### Density of states near the Fermi level and maximum atomic spin moment for a set of point defects in crystals that contain oxygen

Below are the density of states near the Fermi level and maximum atomic spin moment of 15 point defects in crystals that contain oxygen. The values are results of PBEsol calculations carried out with VASP.

| crystal | crystal structure | defect | DOS within 0.4 eV of the Fermi level (states/eV per atom) | max. spin moment of an atom (μB) |
|---|---|---|---|---|
| BeCu3O4 | P3m1 | 6.25% N | 0.81 | 0.4 |
| NiAg2O2 | R-3m | 12.5% N | 0.41 | 0.6 |
| FeHO2 | Pnma | 6.25% N | 0.49 | 1.1 |
| NiO | rock salt | Sb-doped, cell of 32 atoms | 0.74 | 1.3 |
| LiVO2 | P4/mmm | Pd-doped, cell of 32 atoms | 0.57 | 1.5 |
| TaVO4 | Cmmm | O vacancy (next to 2 Ta and 1 V), cell of 23 atoms | 0.57 | 1.7 |
| NbVO4 | P-42_1m | 12.5% H | 0.41 | 1.9 |
| CrO2 | P4_2/mnm | In-doped, cell of 24 atoms | 0.37 | 2.1 |
| Ba2CoWO6 | Fm-3m | Sb-doped, cell of 40 atoms | 0.26 | 2.4 |
| MnCrO4 | Cmmm | Cl-doped, cell of 24 atoms | 0.36 | 2.4 |
| MnAg2SiO4 | P-3m1 | 12.5% Pb, +3% biaxial strain in the (0001) plane | 0.23 | 2.6 |
| Ba2NbFeO6 | P4/mmm | 25% La | 0.27 | 3.4 |
| TiFeO3 | R-3 | Fe interstitial, cell of 41 atoms | 0.39 | 3.4 |
| Sr2TiMoO6 | I4/m | Fe-doped, cell of 40 atoms | 0.29 | 3.5 |
| Ba2Mn2Bi2O | P6_3/mmc | 8.33% Ga | 0.39 | 4.1 |

Crystals with a higher density of states near the Fermi level mostly have a smaller maximum atomic spin moment. The trend is broken by Ba2Mn2Bi2O with 8.33% Ga and Sb-doped Ba2CoWO6. With 0.39 states/eV per atom, Ba2Mn2Bi2O with 8.33% Ga has a higher density of states near the Fermi level than Sb-doped Ba2CoWO6 with 0.26 states/eV per atom, but the maximum atomic spin moment of Ba2Mn2Bi2O with 8.33% Ga (4.1 μB) is larger than that of Sb-doped Ba2CoWO6 (2.4 μB). Averaged over the 3 crystals that contain barium, the density of states near the Fermi level is 0.31 states/eV per atom, compared with 0.47 states/eV per atom for the remaining crystals.